Crystals of space group P3m1 and their mean nearest-neighbour distance and density

The mean nearest-neighbour distance and density of 9 crystals of space group P3m1 were computed with MACE-MPA-0 in MACE. The table collects the results. Mean atomic masses are taken from the formulas, not from the calculations.

| crystal | mean atomic mass (u) | mean nearest-neighbour distance (Å) | density (g/cm³) |
|---|---|---|---|
| CoPd3Te2Se2 | 99 | 2.66 | 8.4 |
| Cd2HgSeS2 | 95 | 2.61 | 5.6 |
| Ga2SbAs | 84 | 2.54 | 5.2 |
| La3AlO6 | 54 | 2.26 | 6.1 |
| InB5Sb4As2 | 67 | 2.23 | 5.8 |
| Hf2SnPb3O9 | 83 | 2.14 | 9.5 |
| Si4GeSnC2 | 41 | 2.08 | 3.9 |
| CdGeN2 | 53 | 1.95 | 6.3 |
| Cd4SiGeO8 | 48 | 1.90 | 5.7 |

In general, a higher mean atomic mass goes with a larger mean nearest-neighbour distance, with some exceptions. The tendency does not hold for Hf2SnPb3O9 and La3AlO6. Although the mean atomic mass of Hf2SnPb3O9 is higher (83 u against 54 u), its mean nearest-neighbour distance is smaller (2.14 Å against 2.26 Å).